### Computed values for crystals of space group P-6m2: density, minimum direct gap and volume per atom

For 15 crystals of space group P-6m2, the density, minimum direct gap and volume per atom were calculated with LDA using GPAW, and the results are collected in the following table. The mean atomic mass is derived from the composition given by the formula, not from any calculation.

```
crystal,density (g/cm³),minimum direct gap (eV),mean atomic mass (u),volume per atom (Å³)
NaZnCO3F,3.7,2.18,23.91,10.6
InTe,6.0,0.16,121.21,33.3
LaAlO3,4.4,2.16,42.78,16.1
AlSe,3.7,1.96,52.98,23.9
BaLiP,4.1,0.50,58.41,23.9
MgZnO2,4.7,2.10,30.42,10.7
Sc2BrNF2,4.4,1.91,36.97,13.9
Na3ICl2,3.1,2.30,44.46,24.1
BP,2.2,0.67,20.89,15.5
La2BrNF2,5.7,1.61,68.29,19.9
AlBN2,2.3,2.30,16.45,11.8
La2ZrS2N2,5.6,0.17,65.88,19.5
InSe,5.8,0.20,96.90,27.7
Li2CuAgS2,4.6,0.18,41.57,15.1
MoSeS,6.3,0.96,68.99,18.0
```

Crystals with a higher mean atomic mass tend to have a higher density as well, although the relation is not strict. Not every pair follows this rule. With 52.98 u against 30.42 u, AlSe has a higher mean atomic mass than MgZnO2, but its density is lower: 3.7 g/cm³ compared with 4.7 g/cm³. Although its atoms are heavier, AlSe is the less dense of the two because they take up more room, with a volume per atom of 23.9 Å³ compared with 10.7 Å³ for MgZnO2. Among the crystals in the table, MoSeS has the highest density, at 6.3 g/cm³, and BP the lowest, at 2.2 g/cm³. Averaged over the 3 crystals that contain sulfur, the density is 5.5 g/cm³. For the remaining crystals the mean is 4.2 g/cm³. LDA usually gives volumes slightly smaller than measured ones, and so densities that are slightly too high. Calculations of this kind do not show whether all of these crystals can be made, and some of them exist only on paper.